The table lists the electron affinity and minimum direct gap of 6 sheets that contain iodine, calculated with LDA in GPAW 26.7.0. The calculations used structures previously relaxed with rev-vdW-DF2.

| crystal | form | electron affinity (eV) | minimum direct gap (eV) |
|---|---|---|---|
| PbI2 | 3 layers | 3.896 | 2.256 |
| TlI | 3 layers | 3.161 | 2.117 |
| BiIO | single layer | 5.075 | 1.821 |
| Sn2SbS2I3 | single layer | 4.374 | 1.108 |
| Ge2IN | 2 layers | 4.531 | 0.929 |
| TlAuI4 | 2 layers | 5.606 | 0.283 |

Across the table, the electron affinity generally falls as the minimum direct gap rises. The tendency does not hold for PbI2 and TlI. Although PbI2 has the larger minimum direct gap, 2.256 eV compared with 2.117 eV, its electron affinity of 3.896 eV is larger than the 3.161 eV of TlI. At 2.256 eV, the minimum direct gap of PbI2 is the largest in the set. That of TlAuI4, 0.283 eV, is the smallest.